For 10 crystals that contain germanium, the table reports the band gaps. These are calculated values: VASP 6.6.1 was used with rVV10 throughout. Structural relaxation was done beforehand with rev-vdW-DF2, and the values here were calculated on those structures. The mean atomic mass depends only on the formula and is listed for reference, not as a calculated result.

| crystal | structure | band gap (eV) | mean atomic mass (u) |
|---|---|---|---|
| GeBi2Te4 | R-3m | 0.49 | 143.0 |
| GeBi2Te3Se | R3m | 0.00 | 136.1 |
| GeSb2Te3Se | R3m | 0.00 | 111.1 |
| GaGe2SbTe5 | P3m1 | 0.00 | 108.3 |
| Sc2Ge3Te6 | R3m | 0.00 | 97.6 |
| Sc2Ge2Te5 | P-3m1 | 0.66 | 97.0 |
| Sc2GeTe3Se | R3m | 0.00 | 89.2 |
| Sc2Ge2Se5 | P-3m1 | 0.80 | 70.0 |
| Sc2Ge2S5 | P-3m1 | 0.99 | 43.9 |
| GeF2 | P2_12_12_1 | 3.99 | 36.9 |

Consider Sc2Ge2S5 0.99 eV, Sc2Ge2Se5 0.80 eV, Sc2Ge2Te5 0.66 eV. Here a single element moves down its group, and the band gap goes down with every step. The band gap and the mean atomic mass tend to run in opposite directions here: a larger band gap usually comes with a lower mean atomic mass.

GeBi2Te4 and GaGe2SbTe5 go against this tendency. The band gap of GeBi2Te4 (0.49 eV) is larger than that of GaGe2SbTe5 (0.00 eV), yet its mean atomic mass (143.0 u) is higher than the mean atomic mass of GaGe2SbTe5 (108.3 u). The mean band gap is 0.16 eV for the 7 crystals that contain tellurium and 1.93 eV for all the others.